## Crystals that contain magnesium: band gap, mean nearest-neighbour distance and Young's modulus

Here are 13 crystals that contain magnesium. For each I give the band gap, mean nearest-neighbour distance and Young's modulus as I calculated them at the PBE level with the unnamed plane-wave code.

<table>
<tr><th>crystal</th><th>structure</th><th>band gap (eV)</th><th>mean nearest-neighbour distance (Å)</th><th>Young's modulus (GPa)</th></tr>
<tr><td>La4MgZn3</td><td>Im-3m</td><td>0.00</td><td>3.30</td><td>59</td></tr>
<tr><td>Mg4SiSn3As8</td><td>P3m1</td><td>0.00</td><td>2.52</td><td>46</td></tr>
<tr><td>Li2MgAg</td><td>P4/mmm</td><td>0.00</td><td>2.90</td><td>39</td></tr>
<tr><td>Mg3ZnIn2</td><td>P-62m</td><td>0.00</td><td>3.02</td><td>30</td></tr>
<tr><td>Mg2InSn</td><td>Cmmm</td><td>0.00</td><td>3.20</td><td>36</td></tr>
<tr><td>Mg3SbAs</td><td>Pmm2</td><td>0.40</td><td>2.75</td><td>57</td></tr>
<tr><td>MgZn3Cd2Se3S3</td><td>P31m</td><td>0.97</td><td>2.47</td><td>55</td></tr>
<tr><td>Mg3HgSeS3</td><td>P3m1</td><td>1.22</td><td>2.50</td><td>47</td></tr>
<tr><td>Mg3ZnSn2O8</td><td>R-3m</td><td>1.24</td><td>2.03</td><td>161</td></tr>
<tr><td>MgZn3O4</td><td>P-43m</td><td>1.29</td><td>1.99</td><td>114</td></tr>
<tr><td>MgZn2Se3</td><td>Pmm2</td><td>1.51</td><td>2.50</td><td>59</td></tr>
<tr><td>MgZnO2</td><td>Pmc2_1</td><td>2.04</td><td>1.99</td><td>118</td></tr>
<tr><td>Mg5ZnSe6</td><td>R3</td><td>2.27</td><td>2.55</td><td>45</td></tr>
</table>

I see a general trend: a larger mean nearest-neighbour distance usually comes with a lower Young's modulus. An exception I noticed is La4MgZn3: its mean nearest-neighbour distance of 3.30 Å is above the 2.55 Å of Mg5ZnSe6, but its Young's modulus, 59 GPa, is higher than the 45 GPa I get for Mg5ZnSe6. I get the highest Young's modulus for Mg3ZnSn2O8 (161 GPa) and the lowest Young's modulus for Mg3ZnIn2 (30 GPa). For the 3 crystals that contain oxygen I get a mean Young's modulus of 131 GPa, against 47 GPa for all the others.